Calculated density of states near the Fermi level and surface energy for a set of films with (010) faces

Below are 12 films with (010) faces with their density of states near the Fermi level and surface energy. The values were calculated with PBE, using VASP 6.6.1.

```
crystal,crystal structure,film,DOS within 0.2 eV of the Fermi level (states/eV per atom),surface energy (J/m²)
PtRu2(010),Immm,3.8 Å,1.823,2.68
TiVSi4(010),Amm2,3.5 Å,1.258,2.01
TiMo4(010),Fmmm,9.0 Å,1.013,2.57
Ni3RuN(010),C2/m,8.9 Å,0.988,2.24
VSn2(010),Fddd,4.7 Å,0.963,0.88
HfTaSi(010),Amm2,7.1 Å,0.857,2.04
ZrTi7N4(010),Amm2,10.5 Å,0.829,2.25
W3Si4Ge2(010),Fmm2,6.9 Å,0.712,1.84
TiTaAl4(010),Amm2,3.9 Å,0.712,1.81
Mg2PdPt(010),C2/m,4.5 Å,0.517,1.15
Al2CoCu(010),Pmc2_1,15.3 Å,0.499,1.56
In2Au3Bi(010),C2/m,5.4 Å,0.495,0.29
```

PtRu2(010) has the highest surface energy in the table (2.68 J/m²). The lowest surface energy belongs to In2Au3Bi(010) (0.29 J/m²). Crystals with a higher surface energy mostly have a higher density of states near the Fermi level as well, though not without exceptions. An exception is W3Si4Ge2(010): its surface energy is higher than that of VSn2(010) (1.84 J/m² against 0.88 J/m²), yet its density of states near the Fermi level is lower (0.712 states/eV per atom against 0.963 states/eV per atom).